### Results for crystals of space group I4/mmm: density, density of states near the Fermi level, volume per atom and Fermi velocity

This table holds density, density of states near the Fermi level, volume per atom and Fermi velocity of 13 crystals of space group I4/mmm, each computed with HISS using the unnamed plane-wave code.

| crystal | density (g/cm³) | DOS within 0.2 eV of the Fermi level (states/eV per atom) | volume per atom (Å³) | mean Fermi velocity (×10⁵ m/s) |
|---|---|---|---|---|
| CuAu2 | 16.124 | 0.2 | 15.705 | 14.77 |
| Cu3Ag | 9.186 | 0.2 | 13.491 | 14.66 |
| NbGe2 | 8.308 | 0.2 | 15.868 | 9.07 |
| VMo2 | 9.327 | 0.4 | 14.411 | 8.40 |
| Pt3W | 21.444 | 0.5 | 14.889 | 6.02 |
| AgPt2 | 17.448 | 0.6 | 15.799 | 6.41 |
| CuPt2 | 17.861 | 0.6 | 14.061 | 6.41 |
| Zr3Sn | 7.234 | 0.6 | 22.516 | 4.40 |
| Zr3In | 7.122 | 0.6 | 22.645 | 4.22 |
| MgZr3 | 5.446 | 0.6 | 22.715 | 2.94 |
| AuPt2 | 20.552 | 0.7 | 15.813 | 5.67 |
| AgPt3 | 18.594 | 0.8 | 15.475 | 4.07 |
| Nb2V | 8.029 | 1.2 | 16.321 | 4.67 |

The density is highest for Pt3W and lowest for MgZr3, at 21.444 g/cm³ and 5.446 g/cm³. The volume per atom tends to fall as the density rises, with some exceptions.

AuPt2 and Cu3Ag run against this: AuPt2 has the higher density (20.552 g/cm³ against 9.186 g/cm³), yet its volume per atom is larger, 15.813 Å³ against 13.491 Å³. The higher density of AuPt2 comes entirely from heavier atoms (196 u on average, against 75 u for Cu3Ag). Its volume per atom is larger, which works the other way but not by enough.